**Computed density of states near the Fermi level, degree of spin polarisation near the Fermi level and maximum atomic spin moment of crystals that contain iron**

GPAW calculations with PBE give the density of states near the Fermi level, degree of spin polarisation near the Fermi level and maximum atomic spin moment of the 8 crystals that contain iron listed here.

| crystal | structure | DOS within 0.2 eV of the Fermi level (states/eV per atom) | degree of spin polarisation (%) | max. spin moment of an atom (μB) |
|---|---|---|---|---|
| MnFe2Ni3 | P4/mmm | 1.038 | 10 | 2.7 |
| Fe7Ni | P4/mmm | 1.123 | 14 | 2.7 |
| SrFeSe2N | P4/mmm | 0.842 | 36 | 1.4 |
| MnFe2Pt3 | P4/mmm | 0.685 | 36 | 3.6 |
| Fe3Ni2Pt | P4/mmm | 0.690 | 51 | 2.7 |
| Fe2Co2NiPt | P4mm | 0.715 | 57 | 2.8 |
| FeCoB2 | Pmc2_1 | 0.545 | 61 | 1.1 |
| Ce2AlFeO6 | P4/mmm | 1.669 | 69 | 1.8 |

Among these crystals, Ce2AlFeO6 shows the highest density of states near the Fermi level and FeCoB2 the lowest, with 1.669 states/eV per atom and 0.545 states/eV per atom. Density of states near the Fermi level and degree of spin polarisation near the Fermi level show no clear relation in this table.